Fermi velocities calculated for crystals that contain silver

The 8 crystals that contain silver in the table below were treated with AM05 in Quantum ESPRESSO, and their calculated Fermi velocities are listed. The crystal structures used in these calculations had previously been relaxed with PBE. It should be borne in mind that the mean atomic mass is determined by the formula and not by the calculations.

| crystal | mean Fermi velocity (×10⁵ m/s) | mean atomic mass (u) |
|---|---|---|
| Zn2AlAg (F-43m) | 12.27 | 66 |
| MgAg3 (Cmmm) | 11.09 | 87 |
| Li2AlAg (F-43m) | 9.92 | 37 |
| Ag3Pd (Cu3Au type) | 8.80 | 108 |
| NiAg (R-3m) | 3.00 | 83 |
| Sc2AlAg (F-43m) | 1.55 | 56 |
| AgAuO (half-Heusler) | 1.41 | 107 |
| CuAgO (half-Heusler) | 1.27 | 62 |

The data show no consistent trend linking the mean atomic mass to the Fermi velocity. The highest Fermi velocity in the table is that of Zn2AlAg (12.27 ×10⁵ m/s), and the lowest is that of CuAgO (1.27 ×10⁵ m/s).